Calculated change in volume per atom, distance to the site's neighbours and density of states near the Fermi level for 8 point defects in crystals that contain nitrogen follow. Method: PBEsol, program: VASP.

```
crystal    crystal structure                      defect  change in volume (%)  mean distance to neighbours (Å)  DOS within 0.4 eV of the Fermi level (states/eV per atom)
ZrHf2NbN4               Cmmm  Cl-doped, cell of 32 atoms                 3.039                            2.481                                                       0.34
TaN                  WC type                       25% O                 0.741                            2.240                                                       0.33
HfNbCN                   R3m  Ta-doped, cell of 28 atoms                -0.011                            2.212                                                       0.30
TiN                rock salt   V-doped, cell of 32 atoms                -0.588                            2.093                                                       0.42
Hf4N3                 I4/mmm                     6.67% P                 3.108                            2.413                                                       0.43
NbVN2                  P-6m2                      25% Ta                 0.102                            2.186                                                       0.20
Hf4CN3                  Cmmm                     16.7% B                 2.474                            2.283                                                       0.23
WN                  wurtzite                      25% Ti                 0.408                            1.914                                                       0.52
```

The largest change in volume per atom in the table belongs to Hf4N3 with 6.67% P (3.108 %), the smallest to V-doped TiN (-0.588 %). A larger change in volume per atom generally goes with a larger distance to the site's neighbours, though not in every case.

An exception: WN with 25% Ti has a larger change in volume per atom than Ta-doped HfNbCN (0.408 %, -0.011 %), while its distance to the site's neighbours of 1.914 Å is smaller than the 2.212 Å of Ta-doped HfNbCN. For the 4 crystals that contain hafnium, the mean change in volume per atom comes to 2.153 %. The other crystals give 0.166 %.